**Crystals that contain hydrogen: band gaps**

We calculated the band gaps of 12 crystals that contain hydrogen with LDA, using the unnamed plane-wave code, and collected the results in the table. The mean atomic mass is not a calculated result. It follows directly from the formula.

```
crystal,band gap (eV),mean atomic mass (u)
ZrH2 (I4/mmm),0.00,31
InH (CsCl type),0.00,58
TlH (CsCl type),0.00,103
VH2 (fluorite),0.00,18
RbCaH3 (R-3m),0.00,26
CsH (Pm-3m),2.42,67
HCl (I4/mmm),2.60,18
NaH (R-3m),3.06,12
LiAlH4 (I4_1/a),3.37,6
MgPH6NO5 (Pmn2_1),5.24,11
Mg3Si4H2O12 (P-1),5.29,18
LiBH4 (P6_3mc),6.38,4
```

Compare the mean atomic mass and band gap columns: a higher mean atomic mass tends to go with a smaller band gap. Not every pair follows this. For CsH and VH2 the mean atomic mass is 67 u and 18 u, and the band gap is 2.42 eV and 0.00 eV, so CsH has the higher mean atomic mass but the larger band gap.